The following table holds calculated values. It gives the change in volume per atom and distance to the site's neighbours for 8 point defects in crystals that contain aluminium. The calculations used PET-OMat-S in UPET 0.3.1.

| crystal | crystal structure | defect | change in volume (%) | mean distance to neighbours (Å) |
|---|---|---|---|---|
| MnAl | P4/mmm | 10% Ga | −0.06 | 2.6672 |
| TaAlCo2 | P4/mmm | 12.5% V | −1.01 | 2.6557 |
| AlP | NiAs type | 4.17% Si | 0.44 | 2.5891 |
| Al2Cu | antifluorite | Mn-doped, cell of 24 atoms | 0.60 | 2.4819 |
| ScAl2GaN4 | Pmm2 | 25% Cd | 6.67 | 2.2684 |
| AlGa2N3 | Imm2 | Hg-doped, cell of 30 atoms | 2.99 | 2.2619 |
| AlN | wurtzite | 6.25% Pb, +1% biaxial strain in the (0001) plane | 2.21 | 2.1934 |
| GaAlN2 | P3m1 | 5.56% C | 1.07 | 1.9423 |

- As a rule, a larger distance to the site's neighbours goes with a smaller change in volume per atom in this table.
- ScAl2GaN4 with 25% Cd and GaAlN2 with 5.56% C go against this tendency. The distance to the site's neighbours of ScAl2GaN4 with 25% Cd is larger, at 2.2684 Å against 1.9423 Å. Yet its change in volume per atom is larger, at 6.67 % against 1.07 %.
- The largest change in volume per atom belongs to ScAl2GaN4 with 25% Cd. The smallest change in volume per atom belongs to TaAlCo2 with 12.5% V.